Computed values of mean nearest-neighbour distance, density of states near the Fermi level and density for crystals that contain cobalt

The table below lists the mean nearest-neighbour distance, density of states near the Fermi level and density of 13 crystals that contain cobalt, as I calculated them with PBEsol in Quantum ESPRESSO 7.5.

```
crystal        structure  mean nearest-neighbour distance (Å)  DOS within 0.2 eV of the Fermi level (states/eV per atom)  density (g/cm³)
Fe2CoNi             P3m1                               2.3641                                                      1.760             9.57
CoRu                Cmmm                               2.5123                                                      1.591            10.72
CoAu3         Cu3Au type                               2.8017                                                      1.584            17.35
AlCoNi              I4mm                               2.4367                                                      1.353             7.19
MnCoNi3Pt3         P-4m2                               2.5533                                                      1.019            14.44
NbCoRhRu            Pmmm                               2.6497                                                      0.892            11.04
HfCo2Pt2          I4/mmm                               2.5441                                                      0.851            15.02
SrCoNO2           P4/mmm                               2.0097                                                      0.718             5.86
MnCoS       half-Heusler                               2.3147                                                      0.620             6.35
MnGaCo2          Heusler                               2.4373                                                      0.575             9.03
Al4CoNi3            Pmmm                               2.4609                                                      0.495             6.13
Sc3CoC4             Immm                               1.8599                                                      0.378             4.66
CoNiGe2           Pmc2_1                               2.3112                                                      0.343             8.48
```

The mean nearest-neighbour distance of CoAu3, 2.8017 Å, is the largest in the table, and that of Sc3CoC4, 1.8599 Å, is the smallest. Crystals with a larger mean nearest-neighbour distance mostly have a higher density as well. One deviation concerns Al4CoNi3 and Fe2CoNi: with 2.4609 Å against 2.3641 Å, Al4CoNi3 has the larger mean nearest-neighbour distance, yet its density, 6.13 g/cm³, is lower than the 9.57 g/cm³ of Fe2CoNi. I find another exception in NbCoRhRu versus HfCo2Pt2. The mean nearest-neighbour distance is larger for NbCoRhRu, 2.6497 Å against 2.5441 Å, but the density of NbCoRhRu (11.04 g/cm³) is lower than that of HfCo2Pt2 (15.02 g/cm³).